Density of states near the Fermi level, outward shift of the neighbours and maximum shift of a host atom for a set of point defects in crystals that contain cobalt

For 12 point defects in crystals that contain cobalt I computed the density of states near the Fermi level, outward shift of the neighbours and maximum shift of a host atom with r2SCAN in the unnamed plane-wave code, and the results are collected in the table below.

```
crystal      crystal structure                                                             defect  DOS within 0.4 eV of the Fermi level (states/eV per atom)  mean outward shift of neighbours (Å)  max. shift of a host atom (Å)
Al4CoCu2Ir                Cmm2                                       Co vacancy, cell of 31 atoms                                                       0.17                                  0.02                          0.096
VAlCo2                 Heusler                                        V vacancy, cell of 31 atoms                                                       0.48                                  0.07                          0.075
ThCoSi3                   I4mm                                       Co vacancy, cell of 24 atoms                                                       0.37                                 -0.02                          0.042
CoCuSn2                  P-3m1                                Cu-on-Co antisite, cell of 36 atoms                                                       0.55                                  0.06                          0.090
CoNi3Si8                  Cmmm                        Si vacancy (next to 4 Ni), cell of 23 atoms                                                       0.24                                  0.03                          0.049
Al2CoNi                   P2_1                                Al-on-Ni antisite, cell of 32 atoms                                                       0.57                                  0.03                          0.137
Co3PdSi8                  Cmmm               Si vacancy (next to 4 Co and 6 Si), cell of 23 atoms                                                       0.35                                  0.00                          0.080
ZrCo2Si2                I4/mmm                                       Co vacancy, cell of 24 atoms                                                       0.50                                 -0.22                          0.218
Th2Co17                   R-3m                         Co vacancy (site 3 of 4), cell of 37 atoms                                                       0.97                                 -0.08                          0.141
Ti2CoNi2Si4               P3m1               Ni vacancy (next to 5 Si and 3 Ti), cell of 35 atoms                                                       0.34                                 -0.05                          0.238
KIn9Co2                 P6/mmm                        In vacancy (10-fold site), cell of 23 atoms                                                       0.46                                 -0.04                          0.162
CoNiPt2Si4                  Pm  Co-on-Pt antisite (next to 2 Co, 2 Pt and 6 Si), cell of 32 atoms                                                       0.26                                 -0.07                          0.147
```

There is no obvious connection between the maximum shift of a host atom and the density of states near the Fermi level across these crystals.